## Table of density, minimum direct gap and volume per atom for crystals of space group Cm that contain sulfur

Here we compare 17 crystals of space group Cm that contain sulfur. For each one the table gives the density, minimum direct gap and volume per atom. The values come from PBE+D3(BJ) calculations in the unnamed code.

| crystal | density (g/cm³) | minimum direct gap (eV) | volume per atom (Å³) |
|---|---|---|---|
| W2Se3S | 9.1 | 1.360 | 19.32 |
| ZrHf2Se4S2 | 6.5 | 0.599 | 23.51 |
| W4Te3S5 | 8.8 | 0.994 | 20.07 |
| NbReMoS6 | 6.0 | 0.975 | 17.47 |
| In4TeSe2S | 5.4 | 0.254 | 30.08 |
| Ga4In2SeS5 | 4.4 | 0.952 | 23.67 |
| W3Se2S4 | 8.5 | 1.651 | 18.18 |
| Hf3SeS5 | 6.5 | 0.845 | 22.15 |
| W2Mo2SeS7 | 6.8 | 1.482 | 17.68 |
| W2SeS3 | 8.3 | 1.518 | 18.03 |
| In6Te2Se3S | 5.4 | 0.294 | 30.89 |
| WMo2S6 | 6.1 | 0.961 | 17.28 |
| W3SeS5 | 8.2 | 1.218 | 17.84 |
| TiSn3SeS7 | 4.4 | 0.359 | 22.12 |
| Sn2SeS3 | 4.9 | 1.185 | 23.36 |
| WTeS | 8.9 | 1.362 | 21.46 |
| HfSn2SeS5 | 5.2 | 0.683 | 23.06 |

The minimum direct gap of W3Se2S4 is 1.651 eV. This is the largest value here. The smallest value belongs to In4TeSe2S, at 0.254 eV. As a rule, a larger minimum direct gap comes with a higher density. The rule is a tendency, not a law.

An exception is Sn2SeS3 against ZrHf2Se4S2: Sn2SeS3 has the larger minimum direct gap of the two (1.185 eV against 0.599 eV), yet its density of 4.9 g/cm³ is lower than that of ZrHf2Se4S2 (6.5 g/cm³). The minimum direct gap of W4Te3S5 is 0.994 eV. The minimum direct gap of NbReMoS6 is 0.975 eV, nearly the same. Yet the density is 8.8 g/cm³ for W4Te3S5 and 6.0 g/cm³ for NbReMoS6.